# Volume per atom and formation energy for a set of crystals of three elements

Using MACE-MPA-0 in MACE 0.3.16, we obtained the volume per atom and formation energy of 13 crystals of three elements. The table shows them.

| crystal | volume per atom (Å³) | formation energy (eV/atom) |
|---|---|---|
| HfAl2O5 (Cmcm) | 11.26 | -3.320 |
| Zr4CN3 (C2/m) | 12.47 | -1.487 |
| KInO2 (R-3m) | 17.52 | -1.435 |
| NaBiO2 (P2_1/m) | 19.81 | -1.411 |
| Ti4PtSi3 (Pm) | 15.43 | -0.753 |
| Ba3LaBi2 (Immm) | 42.49 | -0.739 |
| NdGaGe (P-6m2) | 22.23 | -0.710 |
| CdZnS2 (Ima2) | 23.09 | -0.707 |
| CrCoSi2 (P2_1) | 11.58 | -0.421 |
| Ti4Co5Ni (P4/mmm) | 12.73 | -0.309 |
| WMoN (Imma) | 12.22 | -0.205 |
| CdNi3N (Pm-3m) | 11.61 | -0.043 |
| ZnPb2N2 (I4/mmm) | 18.93 | 0.473 |

For formation energy, ZnPb2N2 stands at the top with 0.473 eV/atom. HfAl2O5 stands at the bottom with -3.320 eV/atom. The volume per atom does not follow the formation energy in any clear way here. With similar formation energies of -0.753 eV/atom and -0.739 eV/atom, Ti4PtSi3 and Ba3LaBi2 still differ in volume per atom, at 15.43 Å³ and 42.49 Å³. For the 3 crystals that contain oxygen, the formation energy averages -2.055 eV/atom. The remaining crystals average -0.490 eV/atom.